### Computed electron affinity, minimum direct gap and ionisation energy for films with (110) faces

The values in the table below are the electron affinity, minimum direct gap and ionisation energy of 8 films with (110) faces, calculated with AM05 using SIESTA 5.4.2. The geometries come from an earlier relaxation with PBE, not from these calculations.

```
crystal	crystal structure	film	electron affinity (eV)	minimum direct gap (eV)	ionisation energy (eV)
SiO2(110)	I-4	6.3 Å	4.6	3.5	8.16
ZnSe(110)	zinc blende	6.1 Å	3.6	2.2	5.78
GaAgSe2(110)	I-42d	8.6 Å	4.2	1.4	5.63
MgO(110)	zinc blende	6.5 Å	2.4	3.2	5.27
InCuSe2(110)	I-42d	6.2 Å	4.2	1.1	5.11
Ge(110)	diamond	4.1 Å, H-capped	3.0	2.3	4.84
GeSn(110)	zinc blende	8.8 Å, H-capped	3.8	0.6	4.40
GePb(110)	zinc blende	4.6 Å	3.8	0.9	4.23
```

The minimum direct gap ranges from 0.6 eV for GeSn(110) up to 3.5 eV for SiO2(110). The minimum direct gap follows the ionisation energy fairly well, in the sense that crystals whose ionisation energy is higher mostly have a larger minimum direct gap too. An example that does not follow the pattern is ZnSe(110), whose ionisation energy of 5.78 eV exceeds the 5.27 eV of MgO(110), while the minimum direct gap of ZnSe(110) (2.2 eV) is smaller than that of MgO(110) (3.2 eV). The same happens with GaAgSe2(110) and Ge(110). At 5.63 eV, GaAgSe2(110) has a higher ionisation energy than Ge(110) (4.84 eV), but its minimum direct gap (1.4 eV) is still smaller than that of Ge(110) (2.3 eV). Among the crystals that contain germanium, of which there are 3, the mean minimum direct gap comes to 1.3 eV. The other crystals have a mean of 2.3 eV.